The table covers 6 crystals of space group I4_1/amd. Its columns give the Young's modulus, Poisson's ratio, basal-plane lattice thermal conductivity at 300 K and maximum zone-centre phonon frequency without LO shift. Every value comes from a calculation with PET-OMAD-S in UPET.

```
crystal  Young's modulus (GPa)  Poisson's ratio  basal-plane lattice thermal conductivity at 300 K (W/(m K))  max. phonon at Γ, no LO shift (cm⁻¹)
SnO2                       122             0.37                                                        19.44                                   719
InPO4                      164             0.32                                                         6.09                                  1029
YPO4                       170             0.30                                                        12.19                                  1027
ScPO4                      213             0.27                                                        13.02                                  1053
LuPO4                      172             0.25                                                         4.22                                  1015
SiGe2                      108             0.25                                                        52.79                                   392
```

In maximum zone-centre phonon frequency without LO shift, ScPO4 leads the table with 1053 cm⁻¹. SiGe2 comes last with 392 cm⁻¹. Crystals with a higher maximum zone-centre phonon frequency without LO shift mostly have a higher Young's modulus as well. InPO4 and LuPO4 break the tendency. With 1029 cm⁻¹, the maximum zone-centre phonon frequency without LO shift of InPO4 is higher than the 1015 cm⁻¹ of LuPO4. Its Young's modulus, 164 GPa, is lower than the 172 GPa of LuPO4.